For 17 films that contain cobalt, we calculated the net spin moment per atom and mean nearest-neighbour distance with PBEsol in GPAW 26.7.0, and the results are collected below.

```json
[
  {"crystal": "AlCo(11-20)", "crystal structure": "R-3m", "film": "8.0 Å", "net moment per atom (μB)": 0.34, "mean nearest-neighbour distance (Å)": 2.4178},
  {"crystal": "CoMoSi(110)", "crystal structure": "half-Heusler", "film": "5.8 Å", "net moment per atom (μB)": 0.00, "mean nearest-neighbour distance (Å)": 2.3115},
  {"crystal": "Co2NiCu(100)", "crystal structure": "I4/mmm", "film": "6.9 Å", "net moment per atom (μB)": 1.04, "mean nearest-neighbour distance (Å)": 2.3826},
  {"crystal": "MnGaCo2(110)", "crystal structure": "Heusler", "film": "6.0 Å", "net moment per atom (μB)": 1.12, "mean nearest-neighbour distance (Å)": 2.3949},
  {"crystal": "CoCu3(110)", "crystal structure": "P4/mmm", "film": "3.5 Å", "net moment per atom (μB)": 0.46, "mean nearest-neighbour distance (Å)": 2.3905},
  {"crystal": "CoCuSi(110)", "crystal structure": "–", "film": "8 Å, Cu at the surface", "net moment per atom (μB)": 0.08, "mean nearest-neighbour distance (Å)": 2.2517},
  {"crystal": "CoSi(110)", "crystal structure": "CsCl type", "film": "7.8 Å", "net moment per atom (μB)": 0.09, "mean nearest-neighbour distance (Å)": 2.3283},
  {"crystal": "AlCoCu(110)", "crystal structure": "half-Heusler", "film": "3.9 Å", "net moment per atom (μB)": 0.24, "mean nearest-neighbour distance (Å)": 2.3660},
  {"crystal": "Co3W(0001)", "crystal structure": "P6_3/mmc", "film": "6.1 Å", "net moment per atom (μB)": 0.40, "mean nearest-neighbour distance (Å)": 2.4571},
  {"crystal": "FeCo(001)", "crystal structure": "Imma", "film": "7.9 Å", "net moment per atom (μB)": 2.22, "mean nearest-neighbour distance (Å)": 2.3878},
  {"crystal": "Al2CoAg(110)", "crystal structure": "P4mm", "film": "4.5 Å", "net moment per atom (μB)": 0.00, "mean nearest-neighbour distance (Å)": 2.4489},
  {"crystal": "Co2C(100)", "crystal structure": "Pnnm", "film": "6.5 Å", "net moment per atom (μB)": 0.31, "mean nearest-neighbour distance (Å)": 1.8634},
  {"crystal": "CoPdGe(100)", "crystal structure": "P4/nmm", "film": "8.9 Å", "net moment per atom (μB)": 0.25, "mean nearest-neighbour distance (Å)": 2.3902},
  {"crystal": "CoAg(11-20)", "crystal structure": "R-3m", "film": "8.0 Å", "net moment per atom (μB)": 0.84, "mean nearest-neighbour distance (Å)": 2.4774},
  {"crystal": "MgCoF4(010)", "crystal structure": "Cmmm", "film": "6.6 Å", "net moment per atom (μB)": 0.50, "mean nearest-neighbour distance (Å)": 1.9537},
  {"crystal": "V2MnCo(110)", "crystal structure": "P4/mmm", "film": "6.1 Å", "net moment per atom (μB)": 0.06, "mean nearest-neighbour distance (Å)": 2.3928},
  {"crystal": "CoCu(11-20)", "crystal structure": "R-3m", "film": "7.4 Å", "net moment per atom (μB)": 0.82, "mean nearest-neighbour distance (Å)": 2.3779}
]
```

We see no consistent pattern between the net spin moment per atom and the mean nearest-neighbour distance among these entries. The 3 crystals that contain silicon have a mean net spin moment per atom of 0.06 μB, compared with 0.61 μB for the rest.